# Calculated effective hole mass and minimum direct gap across crystals of four elements

In what follows, 19 crystals of four elements are compared by their effective hole mass and minimum direct gap, all calculated with mBJ in VASP 6.6.1. The structures used here had been relaxed beforehand with r2SCAN.

| crystal | hole mass (mₑ) | minimum direct gap (eV) |
|---|---|---|
| Rb2GePbO4 (C2) | 3.58 | 4.016 |
| Hf2TiSiO8 (Cmm2) | 2.59 | 3.213 |
| ZnGe2SnO7 (C2) | 2.48 | 4.198 |
| BaTi2SnO6 (Amm2) | 2.08 | 2.192 |
| Mg2AlAgSe4 (I-42m) | 2.04 | 3.024 |
| YAl2BiO6 (P-3m1) | 1.92 | 3.836 |
| HfSi2SnO8 (Imm2) | 1.87 | 4.731 |
| Lu4Cu4Se7S (Imm2) | 1.60 | 1.983 |
| CaMgNCl (I-4m2) | 1.42 | 2.702 |
| Zn2Pb3Se2S3 (Cm) | 0.98 | 1.990 |
| YScIn2N4 (P4mm) | 0.81 | 1.643 |
| CaHgSO (P6_3mc) | 0.77 | 2.062 |
| Mg4Te2SeS (P3m1) | 0.66 | 2.863 |
| ZrTiPb2O6 (P4/mmm) | 0.56 | 2.413 |
| Sc2AlInN4 (Cmmm) | 0.44 | 1.886 |
| Cd2HgSeS2 (Imm2) | 0.43 | 1.513 |
| AlInAg2Te4 (I-4) | 0.39 | 1.390 |
| Zn4Te2SeS (Pmm2) | 0.37 | 2.175 |
| Ga3In4Sb4As3 (Cm) | 0.09 | 0.421 |

At the top of the range in minimum direct gap stands HfSi2SnO8 with 4.731 eV, while Ga3In4Sb4As3, with 0.421 eV, sits at the bottom. In general, a larger minimum direct gap goes together with a larger effective hole mass, though not in every case. Against this tendency, Mg4Te2SeS has a larger minimum direct gap than Lu4Cu4Se7S (2.863 eV against 1.983 eV) but a smaller effective hole mass (0.66 mₑ against 1.60 mₑ). Although BaTi2SnO6 and Zn4Te2SeS are almost alike in minimum direct gap, at 2.192 eV and 2.175 eV, their effective hole masses of 2.08 mₑ and 0.37 mₑ are clearly apart. Averaged over the 4 crystals that contain indium, the minimum direct gap comes to 1.335 eV, while the others average 2.861 eV.

Not all of these crystals are necessarily makeable, and calculations of this kind do not settle the question. Some exist only on paper.